The table below gives the band gap and lattice parameter a for 7 crystals of space group I-42d. All values were obtained from rSCAN calculations carried out in GPAW.

```
crystal  band gap (eV)  a (Å)
GaCuTe2            0.7   6.03
GaAuS2             0.3   5.67
GaCuSe2            0.5   5.62
LiAlS2             4.0   5.57
GaCuS2             1.2   5.33
CuBSe2             1.7   5.29
CuBS2              2.0   4.99
```

Among the crystals considered, GaCuTe2 has the largest lattice parameter a (6.03 Å), whereas CuBS2 has the smallest lattice parameter a (4.99 Å). In general, the lattice parameter a decreases as the band gap increases, so that a larger band gap mostly goes with a smaller lattice parameter a. Comparing LiAlS2 and CuBSe2 shows a deviation from this behaviour, since LiAlS2 combines a larger band gap (4.0 eV against 1.7 eV) with a lattice parameter a that is larger (5.57 Å against 5.29 Å). For the 4 crystals that contain gallium, we obtain a mean lattice parameter a of 5.66 Å, while the rest average 5.28 Å. Each step down the group in the series GaCuS2 5.33 Å, GaCuSe2 5.62 Å, GaCuTe2 6.03 Å is accompanied by an increase in the lattice parameter a.